## A comparison of Young's modulus and elastic constant C11 among crystals that contain indium

The table below lists the Young's modulus and elastic constant C11 of 8 crystals that contain indium, all calculated with SevenNet-0 in SevenNet.

| crystal | Young's modulus (GPa) | C11 (GPa) |
|---|---|---|
| CuInS2 (P6_3/mmc) | 36 | 63 |
| InP (zinc blende) | 79 | 95 |
| ZnIn2O4 (spinel) | 129 | 184 |
| InCu4Au (F-43m) | 64 | 145 |
| LaIn2SiGe (I4mm) | 19 | 71 |
| ScIn3 (Cu3Au type) | 21 | 69 |
| MgIn2SnO6 (P-6m2) | 87 | 176 |
| In5Sb3P2 (I-4m2) | 34 | 56 |

Of the crystals listed, ZnIn2O4 has the highest Young's modulus (129 GPa), while the lowest Young's modulus belongs to LaIn2SiGe (19 GPa). Sorting the crystals by Young's modulus reveals a general tendency for the elastic constant C11 to be higher where the Young's modulus is higher. A counterexample is provided by CuInS2, whose Young's modulus of 36 GPa is higher than the 19 GPa of LaIn2SiGe, while its elastic constant C11 of 63 GPa is lower than that of LaIn2SiGe, which is 71 GPa.